Here you find 12 crystals that contain hafnium with their shear modulus, formation energy and maximum zone-centre phonon frequency without LO shift, all calculated with PET-OMat-S using UPET.

```
crystal,structure,shear modulus (GPa),formation energy (eV/atom),"max. phonon at Γ, no LO shift (cm⁻¹)"
HfTi2CN2,I4/mmm,167.1,-1.4750,632.97
Hf3CN2,P-3m1,157.4,-1.5861,605.33
ZrHfTi2N4,P4/mmm,137.9,-1.7541,588.11
ZrHf5N6,P2/m,134.7,-1.8119,516.86
Zr2HfMoN4,C2/m,116.0,-1.4481,582.55
HfInFeCo,F-43m,89.5,-0.1765,219.38
Zr3HfSi4,Pm,87.2,-0.9085,384.05
HfTi3Si4Ge4,C2,86.3,-0.4529,363.26
HfTa2Nb2N5,R-3m,70.3,-1.0935,525.83
HfGaAu,half-Heusler,49.4,-0.5011,167.29
Ca2Hf2SnCl5,Immm,19.3,-1.4500,225.76
MgHfHg6,P-6m2,6.2,0.0241,168.29
```

As a rule, where the shear modulus is higher, the maximum zone-centre phonon frequency without LO shift is higher too. There are exceptions, such as HfInFeCo and HfTa2Nb2N5: HfInFeCo has the higher shear modulus (89.5 GPa against 70.3 GPa), yet its maximum zone-centre phonon frequency without LO shift is lower (219.38 cm⁻¹ against 525.83 cm⁻¹). Of all entries, HfTi2CN2 has the highest shear modulus, at 167.1 GPa, and MgHfHg6 the lowest, at 6.2 GPa.